Results for crystals of space group P-4m2 that contain oxygen: formation energy and band gap

For 8 crystals of space group P-4m2 that contain oxygen, the formation energy and band gap were calculated with PBEsol using Quantum ESPRESSO. The results are tabulated below.

| crystal | formation energy (eV/atom) | band gap (eV) |
|---|---|---|
| Y2Co2S3O3 | −1.52 | 0.00 |
| Ta2GeSnO8 | −2.12 | 0.16 |
| HfGeSn2O8 | −1.84 | 2.84 |
| Hf3NbO8 | −3.30 | 0.00 |
| Hf3TiO8 | −3.43 | 2.34 |
| Zr2Hf2Si3GeO16 | −3.10 | 4.72 |
| HfNbO4 | −3.00 | 0.00 |
| Li4Hf2SiGeO10 | −2.69 | 4.75 |

Y2Co2S3O3 came out with the highest formation energy (−1.52 eV/atom), while Hf3TiO8 had the lowest formation energy (−3.43 eV/atom). In this table, knowing the formation energy of a crystal said little about its band gap.